The table below gives the calculated outward shift of the neighbours and maximum shift of a host atom of 12 indium vacancies, obtained with r2SCAN in VASP.

```
crystal	crystal structure	defect	mean outward shift of neighbours (Å)	max. shift of a host atom (Å)
AlIn5N6	P3m1	In vacancy (site 1 of 5), cell of 35 atoms	0.21	0.213
NbInO4	P2/c	In vacancy, cell of 23 atoms	0.11	0.307
Y3InC	Pm-3m	In vacancy, cell of 34 atoms	0.07	0.078
YIn3	Cu3Au type	In vacancy, cell of 31 atoms	-0.05	0.096
RbIn6Au4	P-6m2	In vacancy (11-fold site), cell of 32 atoms	-0.06	0.191
AlInSbP	R3m	In vacancy, cell of 27 atoms	-0.08	0.115
Al2In2AsP3	R3m	In vacancy (next to 4 P), cell of 31 atoms	-0.11	0.193
In5As4P	R3m	In vacancy (site 2 of 5), cell of 29 atoms	-0.26	0.321
AlIn5As6	P3m1	In vacancy (site 5 of 5), cell of 35 atoms	-0.32	0.369
Ga2In3As5	R3m	In vacancy (site 2 of 3), cell of 29 atoms	-0.34	0.347
GaInAs2	R3m	In vacancy, cell of 27 atoms	-0.35	0.434
In4Sb3P	Pmm2	In vacancy (next to 1 P and 3 Sb), cell of 31 atoms	-0.37	0.488
```

At the top end, the In vacancy in AlIn5N6 reaches an outward shift of the neighbours of 0.21 Å, and at the bottom end the In vacancy in In4Sb3P has −0.37 Å. The maximum shift of a host atom generally runs against the outward shift of the neighbours: where one is larger, the other is usually smaller. One exception is the In vacancy in NbInO4, whose outward shift of the neighbours of 0.11 Å is larger than the −0.08 Å of the In vacancy in AlInSbP, whilst its maximum shift of a host atom, 0.307 Å, is larger than 0.115 Å. The In vacancy in AlIn5N6 and the In vacancy in YIn3 are a further exception: the In vacancy in AlIn5N6 has the larger outward shift of the neighbours (0.21 Å against −0.05 Å), yet its maximum shift of a host atom is larger (0.213 Å against 0.096 Å).